The table below lists the change in volume per atom, substitution energy and distance to the site's neighbours of 12 sulfur-doped crystals, as calculated with PET-OMAD-S in UPET 0.3.1.

```
crystal     crystal structure                     defect  change in volume (%)  substitution energy (eV)  mean distance to neighbours (Å)
Ge2SnTe2Se               P3m1  S-doped, cell of 24 atoms                 −0.72                     0.025                            2.866
InAs                rock salt  S-doped, cell of 32 atoms                 −0.47                    −1.089                            2.807
InP                 rock salt  S-doped, cell of 32 atoms                  0.04                    −1.295                            2.762
In2SbP                    R3m  S-doped, cell of 28 atoms                  0.82                    −0.523                            2.710
PdTe2                    Pa-3  S-doped, cell of 24 atoms                 −1.83                     0.321                            2.592
CdHg4Te5                  R3m  S-doped, cell of 30 atoms                 −2.05                     0.016                            2.586
KMo3Se3                P6_3/m  S-doped, cell of 28 atoms                 −0.53                    −0.305                            2.517
Si5Ge4Sn                 Imm2  S-doped, cell of 50 atoms                  0.37                     1.085                            2.498
NbC                 rock salt  S-doped, cell of 54 atoms                  1.75                     0.114                            2.456
Al2CuAgTe4                I-4  S-doped, cell of 32 atoms                 −2.39                    −0.747                            2.364
Ta2WMoC4                 Amm2  S-doped, cell of 24 atoms                  2.82                    −0.948                            2.343
SiB3                     Imma  S-doped, cell of 32 atoms                  0.74                    −0.272                            1.908
```

The substitution energy is highest for S-doped Si5Ge4Sn, at 1.085 eV, and lowest for S-doped InP, at −1.295 eV. For this set, the substitution energy and the distance to the site's neighbours appear to be unrelated. For the 3 crystals that contain indium, the substitution energy averages −0.969 eV, against −0.079 eV for the other crystals.

The energies listed are for neutral defects, where atoms are exchanged with the pure elements.